## Computed mean nearest-neighbour distance, bulk modulus, formation energy and Poisson's ratio of crystals that contain tellurium

Here we look at 10 crystals that contain tellurium. For each one the table gives mean nearest-neighbour distance, bulk modulus, formation energy and Poisson's ratio, calculated with SG4 using VASP.

```
crystal,structure,mean nearest-neighbour distance (Å),bulk modulus (GPa),formation energy (eV/atom),Poisson's ratio
In4GeSb2Te,I-42m,2.703,42.53,-0.03,0.3047
Hg3PbTe4,P-43m,2.874,36.28,-0.06,0.4422
GaAgHg2Te4,I-42m,2.697,44.89,-0.15,0.3472
AlCuTe2,Pmn2_1,2.543,55.70,-0.18,0.3246
InCdAsTe,R3m,2.666,47.41,-0.20,0.3288
Zn2GaAgTe4,I-42m,2.640,49.72,-0.27,0.3225
SnPb3Te4,Pm-3m,3.190,46.84,-0.33,0.2503
Ga2TeSe2,I4_1md,2.448,22.33,-0.46,0.2089
Ga2TeSeS,Cc,2.380,24.67,-0.49,0.2056
Ga2TeS2,I4_1md,2.342,26.47,-0.53,0.2010
```

- Hg3PbTe4 has the highest Poisson's ratio in the table, 0.4422. At the other end, Ga2TeS2 has the lowest Poisson's ratio, 0.2010.
- Most crystals with a higher Poisson's ratio also have a higher formation energy. This is a tendency, not a strict rule.
- InCdAsTe and In4GeSb2Te go against this tendency. InCdAsTe has the higher Poisson's ratio of the two (0.3288 and 0.3047), but its formation energy of −0.20 eV/atom is lower than that of In4GeSb2Te, which is −0.03 eV/atom.